# Computed band gap, density, Debye temperature and bulk modulus of crystals that contain tellurium

Calculations with optB88-vdW in SIESTA 5.4.2 gave the band gap, density, Debye temperature and bulk modulus shown here. The table contains 8 crystals that contain tellurium.

| crystal | structure | band gap (eV) | density (g/cm³) | elastic Debye temperature (K) | bulk modulus (GPa) |
|---|---|---|---|---|---|
| HgTe | NiAs type | 0.000 | 9.28 | 108.0 | 52.57 |
| HgTe | wurtzite | 0.000 | 7.45 | 115.5 | 44.26 |
| HgTe | P3_121 | 0.266 | 8.63 | 153.2 | 38.09 |
| TaTe4 | P4/mcc | 0.000 | 7.35 | 185.5 | 36.46 |
| HfTe2 | Pa-3 | 0.000 | 7.98 | 195.5 | 69.62 |
| ZnTe | R3m | 1.232 | 5.51 | 214.8 | 53.22 |
| Sc4GeTe7 | P-3m1 | 0.582 | 5.30 | 227.8 | 41.67 |
| Mg5TeSe2S2 | I-4m2 | 1.974 | 2.91 | 257.7 | 45.45 |

In this table, the bulk modulus does not follow the Debye temperature in any clear way. Among these crystals, the bulk modulus is highest for HfTe2 (69.62 GPa). It is lowest for TaTe4 (36.46 GPa).